Elastic constant C44 and Poisson's ratio of crystals that contain nitrogen

Using MACE and MACE-MPA-0+D3(BJ), the elastic constant C44 and Poisson's ratio were calculated for 13 crystals that contain nitrogen, as listed in the table below.

\begin{tabular}{lrrr}
\hline
crystal & structure & C44 (GPa) & Poisson's ratio \\
\hline
SiGe5N8 & R-3m & 155.0 & 0.189 \\
Y2Sc4InN7 & I4mm & 139.7 & 0.201 \\
YSc2In2N5 & R-3m & 99.8 & 0.247 \\
AlN & wurtzite & 105.8 & 0.248 \\
Sc2Al2InN5 & R3m & 125.5 & 0.249 \\
Mg2SiGeN4 & I-4 & 163.9 & 0.268 \\
Sr3Si6N2O12 & P-3 & 36.8 & 0.269 \\
BaSr2Si6N2O12 & P-3 & 33.1 & 0.278 \\
Y2AlInN4 & R3m & 88.2 & 0.290 \\
Y2Al2InN5 & R3m & 100.3 & 0.316 \\
Ga6As5N & P3m1 & 27.5 & 0.334 \\
Al2PN & P3m1 & 39.0 & 0.339 \\
In4PN3 & P-43m & 51.9 & 0.356 \\
\hline
\end{tabular}

In general, where the Poisson's ratio is higher, the elastic constant C44 is lower, with some exceptions. It does not hold for Mg2SiGeN4 and YSc2In2N5. Here the crystal with the higher Poisson's ratio, Mg2SiGeN4 (0.268 against 0.247), is also the one whose elastic constant C44 is higher (163.9 GPa against 99.8 GPa).

Mg2SiGeN4 and Sr3Si6N2O12 have nearly the same Poisson's ratio (0.268 and 0.269) but clearly different elastic constants C44 (163.9 GPa and 36.8 GPa). For the 3 crystals that contain scandium, the mean Poisson's ratio is 0.232, while the other crystals average 0.289. The Poisson's ratio ranges from 0.189 for SiGe5N8 up to 0.356 for In4PN3.